The table holds calculated density and lattice parameter a. It covers 8 crystals with the wurtzite structure that contain selenium. The method is PBE+D3(BJ), and the program is VASP 6.6.1. The mean atomic mass follows directly from the formula of each crystal.

| crystal | density (g/cm³) | a (Å) | mean atomic mass (u) |
|---|---|---|---|
| MgSe | 3.320 | 4.199 | 51.6 |
| ScSe | 3.954 | 3.943 | 62.0 |
| CuSe | 5.958 | 3.727 | 71.3 |
| ZnSe | 5.283 | 3.993 | 72.2 |
| CdSe | 5.544 | 4.327 | 95.7 |
| AuSe | 9.225 | 4.006 | 138.0 |
| HgSe | 7.840 | 4.370 | 139.8 |
| BiSe | 7.953 | 3.777 | 144.0 |

- Knowing the mean atomic mass of a crystal here says little about its lattice parameter a.
- The lattice parameter a ranges from 3.727 Å for CuSe to 4.370 Å for HgSe.
- In ZnSe 3.993 Å, CdSe 4.327 Å, HgSe 4.370 Å, one element goes down its group of the periodic table. The lattice parameter a increases steadily along the series.